Calculations with rVV10, run in Quantum ESPRESSO, provide the band gaps of the 6 crystals of two elements in the table below. The crystal structures come from an earlier relaxation with HSE06. We take the mean atomic mass from the chemical formula. No calculation is needed for it.

```
crystal          band gap (eV)  mean atomic mass (u)
BeS (P4_2/mnm)            3.28                 20.54
MgS (P4_2/mnm)            3.23                 28.18
ZnS (P4_2/mnm)            2.00                 48.72
CdS (P4_2/mnm)            0.99                 72.23
Ta2O5 (Cmmm)              2.31                 63.13
MgSe (wurtzite)           2.49                 51.64
```

The band gap and the mean atomic mass tend to move in opposite directions: a larger band gap usually comes with a lower mean atomic mass. Ta2O5 runs against this tendency: its band gap is larger than that of ZnS (2.31 eV against 2.00 eV), yet its mean atomic mass is higher (63.13 u against 48.72 u). The smallest band gap belongs to CdS (0.99 eV), the largest band gap to BeS (3.28 eV).